### Calculated maximum atomic spin moments of crystals that contain silicon

VASP 6.6.1 calculations with r2SCAN+rVV10 give the maximum atomic spin moments listed here for 8 crystals that contain silicon. Unlike the other columns, mean atomic mass needs no calculation beyond the formula.

```
crystal	structure	max. spin moment of an atom (μB)	mean atomic mass (u)
CoIrSi	Pm	1.72	93.08
CrSiTe3	R-3	3.33	92.58
HfCoNiSi2	I-4m2	0.90	70.46
CrSiSe3	R-3	3.17	63.40
Mn3Si	Cu3Au type	2.47	48.22
CrSi2	fluorite	3.05	36.06
CrSiS3	R-3	3.05	35.25
VSi3	Pm-3n	1.27	33.80
```

- CrSiTe3 has the largest maximum atomic spin moment in the table, 3.33 μB, and HfCoNiSi2 the smallest, 0.90 μB.
- No clear trend links the maximum atomic spin moment to the mean atomic mass in these crystals.
- Mean maximum atomic spin moment: 3.15 μB for the 4 crystals that contain chromium, 1.59 μB for the rest.
- Going down the group, the maximum atomic spin moment increases at every step: CrSiS3 3.05 μB, CrSiSe3 3.17 μB, CrSiTe3 3.33 μB.